# Results for crystals of the Cu3Au type that contain palladium: formation energy and lattice parameter a

This table holds calculated formation energy and lattice parameter a for 7 crystals of the Cu3Au type that contain palladium. The method was LDA, run in GPAW 26.7.0.

| crystal | formation energy (eV/atom) | a (Å) |
|---|---|---|
| Pd3Ru | 0.199 | 3.8131 |
| TiPd3 | -0.693 | 3.8331 |
| AgPd3 | -0.016 | 3.8764 |
| Pd3Sn | -0.537 | 3.9387 |
| Ag3Pd | -0.048 | 3.9562 |
| YPd3 | -0.892 | 4.0150 |
| LaPd3 | -0.780 | 4.1179 |

Crystals with a larger lattice parameter a mostly have a lower formation energy. Ag3Pd and TiPd3 break the tendency. With 3.9562 Å, the lattice parameter a of Ag3Pd is larger than the 3.8331 Å of TiPd3. Its formation energy, -0.048 eV/atom, is higher than the -0.693 eV/atom of TiPd3.